**Calculated density, formation energy and minimum direct gap of crystals that contain aluminium**

This section reports the density, formation energy and minimum direct gap of 17 crystals that contain aluminium. The values were computed at the revTPSS level using VASP.

<table>
<tr><th>crystal</th><th>structure</th><th>density (g/cm³)</th><th>formation energy (eV/atom)</th><th>minimum direct gap (eV)</th></tr>
<tr><td>Ca2NbAlO6</td><td>Fm-3m</td><td>4.261</td><td>-2.9361</td><td>2.9</td></tr>
<tr><td>Mg2NbAlO6</td><td>Fm-3m</td><td>3.952</td><td>-2.3505</td><td>1.6</td></tr>
<tr><td>Al2Ga2InSb5</td><td>Cm</td><td>5.044</td><td>-0.0748</td><td>0.6</td></tr>
<tr><td>LaAl2BiO6</td><td>I-42m</td><td>7.622</td><td>-2.7869</td><td>2.6</td></tr>
<tr><td>Al3GaB2As6</td><td>P31m</td><td>4.396</td><td>-0.1365</td><td>0.7</td></tr>
<tr><td>Al2GaBN4</td><td>I-42m</td><td>4.194</td><td>-0.9990</td><td>3.0</td></tr>
<tr><td>AlIn4Sb5</td><td>I-4m2</td><td>5.366</td><td>-0.0323</td><td>0.1</td></tr>
<tr><td>Al5As4P</td><td>R3m</td><td>3.439</td><td>-0.4758</td><td>2.3</td></tr>
<tr><td>Al2Ga2InAs5</td><td>Cm</td><td>4.742</td><td>-0.3311</td><td>1.0</td></tr>
<tr><td>ScAlGa2N4</td><td>P-42m</td><td>4.617</td><td>-0.9268</td><td>2.7</td></tr>
<tr><td>Sr2NbAlO6</td><td>Fm-3m</td><td>5.387</td><td>-2.9942</td><td>2.9</td></tr>
<tr><td>LaScAl2O6</td><td>Imm2</td><td>5.362</td><td>-3.2969</td><td>3.7</td></tr>
<tr><td>Al2InAsP2</td><td>I-4m2</td><td>3.676</td><td>-0.3903</td><td>1.8</td></tr>
<tr><td>AlIn4P5</td><td>I-4m2</td><td>4.305</td><td>-0.2305</td><td>1.1</td></tr>
<tr><td>LaScAl2O6</td><td>I-42m</td><td>5.414</td><td>-3.2721</td><td>3.1</td></tr>
<tr><td>Al3AsP2</td><td>P3m1</td><td>2.823</td><td>-0.5366</td><td>2.5</td></tr>
<tr><td>Ba2TaAlO6</td><td>P4/mmm</td><td>7.441</td><td>-3.0239</td><td>1.3</td></tr>
</table>

A larger minimum direct gap usually goes together with a lower formation energy in this table. The tendency does not hold for ScAlGa2N4 and Ba2TaAlO6. Of the two, ScAlGa2N4 has the larger minimum direct gap, at 2.7 eV compared with 1.3 eV. Its formation energy, however, is higher: -0.9268 eV/atom compared with -3.0239 eV/atom.